Density, mean nearest-neighbour distance and formation energy in a set of crystals of space group I4/mmm that contain germanium

Calculations with MACE-MPA-0 in MACE 0.3.16 provide the density, mean nearest-neighbour distance and formation energy of 7 crystals of space group I4/mmm that contain germanium, which are given in the table below. The mean atomic mass is not a result of the calculations. It follows directly from the chemical formula.

```
crystal      density (g/cm³)  mean atomic mass (u)  mean nearest-neighbour distance (Å)  formation energy (eV/atom)
Ge4SnS5                  4.4                 56.95                                2.556                      -0.236
Sc2Ga4FeGe2              6.0                 63.32                                2.571                      -0.448
TiGe2                    6.5                 64.38                                2.760                      -0.292
YNi2Ge2                  7.2                 70.31                                2.515                      -0.699
YPd2Ge2                  8.0                 89.40                                2.628                      -0.812
MoGe2                    8.5                 80.40                                2.713                      -0.147
WGe2                    11.8                109.70                                2.701                       0.036
```

The highest density is found for WGe2 and the lowest for Ge4SnS5. As the density increases, the mean atomic mass mostly increases too. Not every pair follows this pattern. For MoGe2 the density is 8.5 g/cm³ and for YPd2Ge2 it is 8.0 g/cm³, so MoGe2 has the higher density, yet the mean atomic mass of MoGe2, 80.40 u, is lower than the 89.40 u of YPd2Ge2. The volume per atom of YPd2Ge2 is 18.454 Å³, whereas that of MoGe2 is 15.706 Å³. This difference outweighs the heavier atoms of YPd2Ge2 and makes it the less dense crystal.